The following table gives calculated values of the density and minimum optical phonon frequency for 16 crystals that contain potassium. All calculations were carried out with PET-MAD-S 1.6 in UPET 0.3.1.

```
crystal	structure	density (g/cm³)	min. optical phonon at Γ (cm⁻¹)
K5LiSe3	P-62m	2.298	36
K3BiSbCl9	P3m1	2.783	-53
K3Na2Br5	I4/mmm	2.887	29
K2PtSi2	P-3m1	2.902	23
K2SnPbCl6	P4/mmm	2.940	-64
K2AgSbS4	Fddd	3.146	-28
K2Be2SbAs	P-6m2	3.209	54
K2Na3I5	I4/mmm	3.437	24
K2Sn2SbP	P3m1	3.932	41
KSn3P3	Pnma	3.957	17
K2SnI6	Fm-3m	4.151	-36
KTlBr2	P-3m1	4.528	37
KNbO3	P4mm	4.576	-122
K2HgAs	P6_3/mmc	4.664	31
KAuBr2	P-3m1	5.609	-28
KYPt2P2	Pmm2	7.793	63
```

The minimum optical phonon frequency and the density did not show any clear connection here. The highest density in the table was that of KYPt2P2, 7.793 g/cm³, and the lowest was that of K5LiSe3, 2.298 g/cm³. Where the table gave a negative phonon frequency, the mode was imaginary in fact. Its presence meant that this form of the structure was not stable.